We ran PET-OMat-S calculations in UPET on 12 crystals that contain scandium and collected their mean nearest-neighbour distance and density in the table below. The mean atomic mass is not a calculated result. It follows directly from the formula.

```
crystal,mean nearest-neighbour distance (Å),mean atomic mass (u),density (g/cm³)
Sc3B5N8 (Cm),1.59,18.8,3.27
Sc3Al3B2N8 (Pm),1.79,21.8,3.32
ScAlO3 (R-3c),1.93,24.0,4.11
Sc3AlGa4As8 (Pm),2.52,65.0,4.18
YScAl8In2N12 (Cm),1.95,31.1,4.25
KScZr2O6 (P4/mmm),2.20,36.2,4.38
Sc7GaN8 (P2/m),2.23,31.0,4.54
Sc2ZnSe4 (spinel),2.56,67.3,4.60
SrSc2NbO6 (R32),2.03,36.6,4.61
ScVAlAs (Pm),2.58,49.5,4.84
ScSbO4 (Cmmm),2.02,38.5,5.21
ScGa2N3 (Immm),2.13,37.7,6.00
```

If you sort by mean atomic mass, you will see the mean nearest-neighbour distance climb along with it for most of the crystals, though not for every one. An exception to watch for is ScSbO4. Its mean atomic mass of 38.5 u is above the 31.0 u of Sc7GaN8, and still its mean nearest-neighbour distance (2.02 Å) is smaller than that of Sc7GaN8 (2.23 Å). No crystal in the table has a mean nearest-neighbour distance above that of ScVAlAs (2.58 Å) or below that of Sc3B5N8 (1.59 Å).